# Table of minimum direct gaps for crystals that contain selenium

This table contains minimum direct gaps of 7 crystals that contain selenium, computed at the r2SCAN level with VASP 6.6.1. The calculations were performed on structures relaxed in advance with PBE. The mean atomic mass is derived from the chemical formula rather than from the calculations.

```
crystal	mean atomic mass (u)	minimum direct gap (eV)
In8Te6SeS (Cmm2)	112	0.262
GeSn2Te2Se (Cm)	107	0.496
AlGa3Se6 (Cm)	71	1.050
Sn2SeS (Pmn2_1)	87	1.287
Mg3HgSe2S2 (Pmm2)	62	1.738
NaBiP2Se6 (P2_1)	77	2.123
MgSeO4 (Cmcm)	28	3.661
```

The largest minimum direct gap in the table is found for MgSeO4 (3.661 eV), the smallest for In8Te6SeS (0.262 eV). Where the mean atomic mass is higher, the minimum direct gap is usually smaller. One exception is given by Sn2SeS and AlGa3Se6, with values of mean atomic mass of 87 u and 71 u and values of minimum direct gap of 1.287 eV and 1.050 eV. Here the crystal with the higher mean atomic mass, Sn2SeS, has the larger minimum direct gap.